Listed below are the mean nearest-neighbour distance and formation energy of 19 crystals that contain gallium, as calculated in GPAW with PBEsol. The mean atomic mass listed in the table is not a result of the calculations but follows directly from the chemical formula.

| crystal | mean nearest-neighbour distance (Å) | formation energy (eV/atom) | mean atomic mass (u) |
|---|---|---|---|
| NaLi2Ga2 (I4/mmm) | 2.650 | -0.0316 | 35.26 |
| LiVGaS4 (Imma) | 2.360 | -0.8523 | 36.55 |
| GaSnCl5 (Immm) | 2.409 | -0.9917 | 52.24 |
| Al3Ga4As7 (P1) | 2.461 | -0.3595 | 63.16 |
| AlGa3TeSeS2 (P1) | 2.379 | -0.4898 | 63.36 |
| Zn4AlGa7 (Amm2) | 2.584 | 0.0148 | 64.71 |
| Ga2Cu2Se3S (I4/mmm) | 2.549 | -0.2992 | 66.94 |
| Ga3AlAs4 (Pc) | 2.461 | -0.3358 | 66.98 |
| ZnGa4 (Ccce) | 2.593 | 0.0292 | 68.85 |
| Al2Ga3Sb3As2 (Imm2) | 2.526 | -0.1921 | 77.83 |
| Ga4SbAs3 (P6_3mc) | 2.488 | -0.2341 | 78.18 |
| Ga6CuPt (P-6m2) | 2.578 | -0.1335 | 84.62 |
| GaAlSb2 (C222) | 2.805 | 0.0164 | 85.06 |
| Ga3Sb2As (P3m1) | 2.553 | -0.1672 | 87.94 |
| Ga3Cd5 (R-3m) | 2.943 | 0.0387 | 96.40 |
| BaGaSn4 (P3m1) | 3.059 | -0.3394 | 113.65 |
| TaGa (Cmmm) | 2.747 | -0.1654 | 125.34 |
| MnGaPt2 (Heusler) | 2.661 | -0.4294 | 128.71 |
| GaIn5Bi6 (P-4m2) | 3.079 | -0.0089 | 158.14 |

The largest mean nearest-neighbour distance in the table belongs to GaIn5Bi6, at 3.079 Å, while the smallest is that of LiVGaS4, at 2.360 Å. On the whole, the mean nearest-neighbour distance is larger where the mean atomic mass is higher. Compared with NaLi2Ga2, Ga3AlAs4 has the higher mean atomic mass (66.98 u against 35.26 u) and nevertheless the smaller mean nearest-neighbour distance (2.461 Å against 2.650 Å), contrary to the tendency.